# Formation energy, density and mean nearest-neighbour distance of crystals of 5 elements

This table gives calculated formation energy, density and mean nearest-neighbour distance for 12 crystals of 5 elements. The calculations used SevenNet-l3i5 and were run in SevenNet 0.13.0.

<table>
<tr><th>crystal</th><th>structure</th><th>formation energy (eV/atom)</th><th>density (g/cm³)</th><th>mean nearest-neighbour distance (Å)</th></tr>
<tr><td>RbBe2BO3F2</td><td>R32</td><td>-2.869</td><td>2.80</td><td>1.62</td></tr>
<tr><td>SrCaCrBiSe6</td><td>F-43m</td><td>-0.650</td><td>5.03</td><td>2.74</td></tr>
<tr><td>Sr2Ti2As2OF2</td><td>I4/mmm</td><td>-2.411</td><td>4.85</td><td>2.40</td></tr>
<tr><td>CaZrNbPbO6</td><td>F-43m</td><td>-2.495</td><td>6.20</td><td>2.22</td></tr>
<tr><td>YSc4AlIn2N8</td><td>Pm</td><td>-1.196</td><td>5.50</td><td>2.22</td></tr>
<tr><td>HfTiNbVSi8</td><td>Cm</td><td>-0.508</td><td>5.58</td><td>2.50</td></tr>
<tr><td>Ni2PdPtIr4Si8</td><td>Cm</td><td>-0.626</td><td>10.34</td><td>2.39</td></tr>
<tr><td>Sc2TaNbFe2Ru2</td><td>Pma2</td><td>-0.356</td><td>9.06</td><td>2.66</td></tr>
<tr><td>BaSrZrSnO6</td><td>F-43m</td><td>-2.718</td><td>6.01</td><td>2.26</td></tr>
<tr><td>Al3InSb2AsP</td><td>Cm</td><td>-0.284</td><td>4.11</td><td>2.53</td></tr>
<tr><td>Sc2GaInSi4O14</td><td>C2</td><td>-2.701</td><td>3.95</td><td>1.72</td></tr>
<tr><td>ScAlGaInAs4</td><td>Pm</td><td>-0.461</td><td>4.36</td><td>2.54</td></tr>
</table>

As a rule, a larger mean nearest-neighbour distance comes with a higher formation energy here, with some exceptions. SrCaCrBiSe6 and Al3InSb2AsP are an exception. SrCaCrBiSe6 has a larger mean nearest-neighbour distance than Al3InSb2AsP (2.74 Å and 2.53 Å), but a lower formation energy (-0.650 eV/atom and -0.284 eV/atom).

Some of these crystals exist only on paper. Whether the others can all be made is not something these calculations show.